Using the unnamed code and r2SCAN, the electronic permittivity and minimum direct gap were calculated for 7 crystals that contain selenium. The results are tabulated below. The geometries were taken from an earlier relaxation performed with PBEsol.

<table>
<tr><th>crystal</th><th>electronic relative permittivity</th><th>minimum direct gap (eV)</th></tr>
<tr><td>MgZnSe2 (P-4m2)</td><td>5.2</td><td>2.5</td></tr>
<tr><td>Zn2SeS (P-4m2)</td><td>5.9</td><td>2.2</td></tr>
<tr><td>AlCuSe2 (R-3m)</td><td>6.9</td><td>2.1</td></tr>
<tr><td>Zn2SeS (P3m1)</td><td>5.9</td><td>2.1</td></tr>
<tr><td>Zn2CdSe2S (P3m1)</td><td>6.1</td><td>1.8</td></tr>
<tr><td>Sb4SeS5 (P2_1/m)</td><td>13.4</td><td>1.4</td></tr>
<tr><td>Bi4SeS5 (P2_1/m)</td><td>13.5</td><td>1.4</td></tr>
</table>

- Taken as a whole, the entries with a larger minimum direct gap show a lower electronic permittivity in most cases.
- One departure concerns AlCuSe2 and Zn2CdSe2S. The minimum direct gap is 2.1 eV for AlCuSe2 and 1.8 eV for Zn2CdSe2S, while the electronic permittivity is 6.9 and 6.1 respectively, so the electronic permittivity of AlCuSe2 is higher despite the larger minimum direct gap.
- Of the crystals in the table, 4 contain zinc. Their mean minimum direct gap is 2.1 eV, while that of the rest is 1.6 eV.